**Calculated change in volume per atom, substitution energy and density of states near the Fermi level for point defects in crystals that contain gold**

This table lists the change in volume per atom, substitution energy and density of states near the Fermi level of 8 point defects in crystals that contain gold. The values were calculated with PBE in GPAW.

| crystal | crystal structure | defect | change in volume (%) | substitution energy (eV) | DOS within 0.4 eV of the Fermi level (states/eV per atom) |
|---|---|---|---|---|---|
| Ta5AuS | F-43m | Te-doped, cell of 28 atoms | 3.095 | 3.0 | 0.58 |
| AuPtSn4 | R-3m | Bi-doped, cell of 24 atoms | 1.010 | 0.4 | 0.49 |
| LuInAu2 | Heusler | Pb-doped, cell of 32 atoms | 0.911 | 0.6 | 0.36 |
| CuAu | P4/mmm | Ni-doped, cell of 32 atoms | -0.274 | 0.3 | 0.35 |
| Li4GaAu2Pb | R3m | Sn-doped, cell of 32 atoms | -1.056 | -0.5 | 0.28 |
| Li3Au | Fm-3m | Pt-doped, cell of 32 atoms | -1.330 | 0.0 | 0.32 |
| Ga2InAu2 | P6_3/mmc | Al-doped, cell of 30 atoms | -1.461 | -0.1 | 0.35 |
| Al5AuW2 | P4/mmm | Li-doped, cell of 32 atoms | -1.549 | -0.5 | 0.25 |

The substitution energy and the density of states near the Fermi level seem to rise together. There may be exceptions to this. Comparing Pb-doped LuInAu2 and Bi-doped AuPtSn4 shows an exception. The substitution energy is higher for Pb-doped LuInAu2 (0.6 eV) than for Bi-doped AuPtSn4 (0.4 eV). The density of states near the Fermi level, however, is lower for Pb-doped LuInAu2 (0.36 states/eV per atom) than for Bi-doped AuPtSn4 (0.49 states/eV per atom).